### Computed change in volume per atom, maximum gap near the Fermi level and substitution energy for phosphorus-doped crystals

For this sheet I ran PBEsol calculations in VASP on 11 phosphorus-doped crystals. The table gives the resulting change in volume per atom, maximum gap near the Fermi level and substitution energy.

```
crystal	crystal structure	defect	change in volume (%)	max. gap near the Fermi level (eV)	substitution energy (eV)
MgZnTe2	P3m1	P-doped, cell of 36 atoms	-1.9	1.30	1.55
Zn6TeSe3S2	Pm	P-doped, cell of 24 atoms	-1.4	0.98	1.57
VCu3Se4	P-43m	P-doped, cell of 32 atoms	-0.4	0.69	1.23
Si6Ge5Sn	P3m1	P-doped, cell of 36 atoms	-0.2	0.36	-0.10
Zn3BeS4	P3m1	P-doped, cell of 32 atoms	0.0	2.42	2.71
ZnS	wurtzite	P-doped, cell of 36 atoms	0.1	1.96	2.47
GaAgTe2	I-42d	P-doped, cell of 32 atoms	0.6	0.35	2.16
SiC	Cmc2_1	P-doped, +2% biaxial strain in the (11-20) plane, cell of 32 atoms	1.5	1.00	2.22
C	P6_3/mmc	P-doped, cell of 48 atoms	2.6	2.55	5.91
Al2CS	R3m	P-doped, cell of 28 atoms	3.1	0.86	-0.88
Mg2ZnO3	I4/mmm	P-doped, cell of 30 atoms	6.0	1.85	6.85
```

In most cases, the crystal with the larger maximum gap near the Fermi level also has the higher substitution energy. Not every pair follows this. For P-doped Al2CS the maximum gap near the Fermi level is 0.86 eV and for P-doped GaAgTe2 it is 0.35 eV, so P-doped Al2CS has the larger maximum gap near the Fermi level, yet the substitution energy of P-doped Al2CS, -0.88 eV, is lower than that of P-doped GaAgTe2, 2.16 eV. Likewise, P-doped Zn3BeS4 has a larger maximum gap near the Fermi level than P-doped Mg2ZnO3 (2.42 eV against 1.85 eV), but I find its substitution energy to be lower: 2.71 eV against 6.85 eV. In this table P-doped Mg2ZnO3 has the highest substitution energy, 6.85 eV, and P-doped Al2CS the lowest, -0.88 eV.